# Distance to the site's neighbours, maximum gap near the Fermi level and change in volume per atom of point defects in crystals that contain aluminium

Calculated values only: distance to the site's neighbours, maximum gap near the Fermi level and change in volume per atom of 9 point defects in crystals that contain aluminium, obtained with VASP at the PBEsol level.

| crystal | crystal structure | defect | mean distance to neighbours (Å) | max. gap near the Fermi level (eV) | change in volume (%) |
|---|---|---|---|---|---|
| Al3Ga2InAs6 | Cm | Sn-doped, cell of 24 atoms | 2.65 | 0.358 | 2.63 |
| AlCuTeS | I2_12_12_1 | Cd-doped, cell of 32 atoms | 2.64 | 0.593 | 1.18 |
| Sc4AlN5 | I4/m | Cd-doped, cell of 30 atoms | 2.33 | 0.600 | 1.07 |
| Al3GaO6 | R3 | N-doped, cell of 40 atoms | 1.98 | 3.316 | 0.63 |
| AlInAsP | R3m | 12.5% Sn | 2.63 | 0.550 | 0.51 |
| AlCuO2 | P6_3/mmc | Ga-doped, −1% biaxial strain in the (0001) plane, cell of 32 atoms | 1.95 | 1.850 | 0.37 |
| AlGaO3 | R-3 | 12.5% Si | 1.85 | 3.899 | 0.34 |
| Al5InAs6 | Cm | 10% Zn | 2.45 | 1.259 | -0.44 |
| Al4SbP3 | P-43m | Si-doped, cell of 32 atoms | 2.39 | 0.491 | -1.50 |

In general, the maximum gap near the Fermi level falls as the distance to the site's neighbours rises, with a few departures. Compare Cd-doped AlCuTeS with Si-doped Al4SbP3. The distance to the site's neighbours of Cd-doped AlCuTeS is 2.64 Å, that of Si-doped Al4SbP3 2.39 Å, and yet the maximum gap near the Fermi level of Cd-doped AlCuTeS (0.593 eV) is larger than that of Si-doped Al4SbP3 (0.491 eV). Compare N-doped Al3GaO6 and Ga-doped AlCuO2. Their distances to the site's neighbours almost match (1.98 Å, 1.95 Å), while their maximum gaps near the Fermi level differ clearly (3.316 eV, 1.850 eV). Splitting the table, the 3 crystals that contain oxygen give a mean maximum gap near the Fermi level of 3.022 eV, and the remaining ones 0.642 eV. At 3.899 eV, the maximum gap near the Fermi level of AlGaO3 with 12.5% Si is the largest in the set, while Sn-doped Al3Ga2InAs6 sits at the bottom with 0.358 eV.